This table holds calculated band gap on the k-point mesh, volume per atom, formation energy and net spin moment per atom for 20 crystals of three elements. The calculations were done in VASP 6.6.1 at the PBE+U level. Zero stands for any gap under 0.1 eV.

```
crystal	gap on the k-point mesh (eV)	volume per atom (Å³)	formation energy (eV/atom)	net moment per atom (μB)
EuReC2 (Cmcm)	0.0	16.04	0.112	1.745
V2BiO6 (P4_2/mnm)	0.0	11.99	-2.108	0.114
CoAuO3 (Cmcm)	0.0	12.02	-0.672	0.001
EuRe4Ge2 (Pnnm)	0.0	17.89	-0.114	0.983
EuMn4P12 (Im-3)	0.0	14.86	-0.454	0.071
Eu5NiPb3 (P6_3/mcm)	0.0	33.44	-0.372	3.941
GdPt3Ge (P4/nmm)	0.0	18.88	-0.857	1.417
Mn2PtO6 (P4_2/mnm)	0.0	10.45	-1.513	0.667
CdNi3O4 (P1)	0.7	11.48	-0.945	0.000
La3MnO6 (Cmc2_1)	0.9	16.21	-3.380	0.400
Cr2Co2O7 (Fdd2)	1.1	13.07	-1.580	0.000
CoHgF5 (P2_1/c)	1.7	14.75	-1.983	0.000
Mg3Fe9O16 (C222)	1.8	11.17	-2.001	0.143
Fe3AgF10 (Cc)	1.9	15.73	-2.270	0.000
K2Ni6O7 (P4_2/mnm)	2.1	12.18	-1.167	0.000
Na2CoF5 (C2/c)	2.2	13.68	-2.657	0.000
MnNi6O8 (Fm-3m)	2.3	9.89	-1.384	0.200
Sr4Fe6O13 (Fmm2)	3.0	18.42	-2.209	0.000
CsCoF3 (C2)	3.1	17.45	-2.636	0.600
CsVO3 (Pbcm)	3.1	20.93	-2.429	0.000
```

On the whole, a larger band gap on the k-point mesh goes together with a lower formation energy in this table. Compare MnNi6O8 with La3MnO6. The band gap on the k-point mesh of MnNi6O8 is larger (2.3 eV against 0.9 eV), while its formation energy is higher (−1.384 eV/atom against −3.380 eV/atom), contrary to the tendency.